Calculated surface energy and mean nearest-neighbour distance are given for 10 films with (0001) faces, using PET-OMAD-S as implemented in UPET.

```
crystal       crystal structure    film  surface energy (J/m²)  mean nearest-neighbour distance (Å)
Fe(0001)                    hcp   9.5 Å                   2.80                                2.331
NbSi2(0001)              P6_422  13.2 Å                   2.13                                2.551
TaGe2(0001)              P6_222   9.0 Å                   1.73                                2.630
Ir3W(0001)             P6_3/mmc   6.6 Å                   2.84                                2.639
Pt2Sn3(0001)           P6_3/mmc  13.0 Å                   0.84                                2.705
LiAg2(0001)               P-3m1  13.7 Å                   0.73                                2.724
Li3Ag(0001)            P6_3/mmc   7.0 Å                   0.60                                2.766
Zr(0001)                    hcp  10.2 Å                   1.63                                3.038
Mg(0001)                   R-3m  13.0 Å                   0.59                                3.169
Tl3Pb(0001)            P6_3/mmc   8.4 Å                   0.28                                3.342
```

Where the surface energy is higher, the mean nearest-neighbour distance is usually smaller. An exception is Ir3W(0001), whose surface energy of 2.84 J/m² exceeds that of NbSi2(0001) (2.13 J/m²), yet whose mean nearest-neighbour distance (2.639 Å) is larger than that of NbSi2(0001) (2.551 Å). The highest surface energy in the table belongs to Ir3W(0001) (2.84 J/m²), the lowest to Tl3Pb(0001) (0.28 J/m²).